### Table of band gap and effective hole mass for crystals that contain zinc

Listed here are 10 crystals that contain zinc with their band gap and effective hole mass. The values were calculated with PBEsol+D3, using SIESTA 5.4.2. All structures used here had first been relaxed with PBEsol. The mean atomic mass is not a calculated result but follows directly from the formula.

| crystal | structure | mean atomic mass (u) | band gap (eV) | hole mass (mₑ) |
|---|---|---|---|---|
| MgZnHgTe3 | Cm | 112 | 0.8 | 0.182 |
| MgZn2Cd3Te6 | P3m1 | 105 | 1.0 | 0.266 |
| Mg2ZnCdO4 | Pm | 36 | 1.2 | 0.810 |
| MgZn5O6 | P31m | 37 | 1.3 | 0.612 |
| Zn6Cd2SeS7 | P3m1 | 58 | 1.4 | 0.544 |
| Zn7Se6S | Imm2 | 69 | 1.5 | 0.261 |
| Zn7Se2S5 | I-4m2 | 55 | 2.0 | 0.372 |
| MgZn4S5 | I-4 | 45 | 2.6 | 0.413 |
| ZnSiO3 | Imm2 | 28 | 2.7 | 0.979 |
| MgZnSiO4 | I2_12_12_1 | 26 | 3.4 | 3.175 |

There is a general tendency for the mean atomic mass to be lower in crystals with a larger effective hole mass. Compared with Zn7Se6S, MgZn2Cd3Te6 has the larger effective hole mass (0.266 mₑ against 0.261 mₑ) and yet the higher mean atomic mass (105 u against 69 u). The effective hole masses of MgZn2Cd3Te6 and Zn7Se6S, 0.266 mₑ and 0.261 mₑ, are nearly equal, whereas their mean atomic masses, 105 u and 69 u, are distinctly apart.